**Table of calculated shear modulus, formation energy and elastic constant C44 for crystals of space group I4/mcm**

For 12 crystals of space group I4/mcm, the shear modulus, formation energy and elastic constant C44 were calculated with SevenNet-l3i5 using SevenNet 0.13.0. The results are collected in the following table.

| crystal | shear modulus (GPa) | formation energy (eV/atom) | C44 (GPa) |
|---|---|---|---|
| RbO3 | 7 | -0.64 | 5.8 |
| NaO3 | 11 | -0.56 | 3.6 |
| Al5Ru | 29 | -0.41 | 31.8 |
| MnSi2 | 67 | -0.35 | 59.8 |
| Al5Co | 34 | -0.34 | 33.7 |
| W5SiB2 | 101 | -0.29 | 146.8 |
| Al5Ni | 30 | -0.28 | 28.5 |
| Th2Al | 22 | -0.24 | 25.7 |
| In2Ni | 23 | -0.16 | 18.1 |
| InRuSn4 | 13 | -0.05 | 10.0 |
| WAs2 | 53 | -0.01 | 47.3 |
| FePb2 | 10 | 0.33 | 4.7 |

For the crystals listed, the formation energy gives no reliable indication of the shear modulus. The highest formation energy in the table belongs to FePb2 (0.33 eV/atom), the lowest to RbO3 (-0.64 eV/atom).